**Computed net spin moment per atom and volume per atom for a set of crystals that contain rhodium**

Using PBE+U as implemented in VASP, we computed the net spin moment per atom and volume per atom of 10 crystals that contain rhodium, and the table shows them side by side. No calculation is behind the mean atomic mass. The formula of each crystal determines it.

```
crystal       structure  net moment per atom (μB)  mean atomic mass (u)  volume per atom (Å³)
LiFe2Rh3O8          R3m                       0.0                 39.67                 11.12
GdRh4B4        P4_2/nmc                       0.8                 68.01                 11.86
Ca3MnRhO6          C2/c                       0.0                 34.01                 12.33
Gd2Rh2Ru3B4        Pbam                       1.3                 78.80                 12.96
Sr3VRhO6           R-3c                       0.0                 46.61                 13.69
SrGd2Rh8B6         Fmmm                       0.8                 75.90                 13.80
Gd2CoRh5B2       P4/mbm                       1.2                 90.96                 14.51
EuRh6Si3Ge        P-6m2                       0.6                 84.21                 15.24
Ba3VRhO6           C2/c                       0.2                 60.17                 15.39
Eu3Rh9Ge2Pb3      P-62m                       1.2                126.41                 18.90
```

Sorting the table by mean atomic mass reveals a broad trend: crystals with a higher mean atomic mass mostly have a larger net spin moment per atom too. Gd2CoRh5B2 and Gd2Rh2Ru3B4 do not fit the pattern. The mean atomic mass of Gd2CoRh5B2, 90.96 u, is higher than that of Gd2Rh2Ru3B4, 78.80 u, but its net spin moment per atom is smaller: 1.2 μB versus 1.3 μB. The 4 crystals that contain oxygen have a mean net spin moment per atom of 0.1 μB, against 1.0 μB for the rest.